## Crystals that contain caesium compared by minimum direct gap, effective electron mass and formation energy

The table lists minimum direct gap, effective electron mass and formation energy for 12 crystals that contain caesium, all computed with PBEsol in GPAW.

| crystal | structure | minimum direct gap (eV) | electron mass (mₑ) | formation energy (eV/atom) |
|---|---|---|---|---|
| Cs5RbF6 | P-3m1 | 5.73 | 0.4 | -2.653 |
| CsRbNaYCl6 | F-43m | 5.05 | 1.4 | -2.193 |
| Cs2NaYCl6 | Fm-3m | 5.04 | 1.3 | -2.220 |
| Cs5Br2Cl3 | Immm | 4.42 | 0.4 | -1.980 |
| Cs3ZnCl5 | I4/mcm | 4.37 | 0.4 | -1.826 |
| CsSrI3 | cubic perovskite | 3.84 | 0.3 | -1.820 |
| CsRbGe2Cl6 | Pm | 3.60 | 1.2 | -1.384 |
| CsKAgSbCl6 | P4/nmm | 1.99 | 0.4 | -1.313 |
| Cs2SnPbF6 | P4/mmm | 1.74 | 0.4 | -2.462 |
| CsNaPb2Br6 | P4/mmm | 1.41 | 0.2 | -1.246 |
| Cs2LiBiBr6 | P4/mmm | 0.64 | 0.2 | -1.443 |
| CsSnAs | P6_3mc | 0.48 | 0.3 | -0.389 |

The minimum direct gap ranges from 0.48 eV for CsSnAs to 5.73 eV for Cs5RbF6. Where the minimum direct gap is larger, the formation energy is mostly lower. An exception: Cs3ZnCl5 has a larger minimum direct gap than Cs2SnPbF6 (4.37 eV, 1.74 eV), and still its formation energy is higher (-1.826 eV/atom, -2.462 eV/atom). The 3 crystals that contain rubidium have a mean minimum direct gap of 4.79 eV, the others 2.66 eV.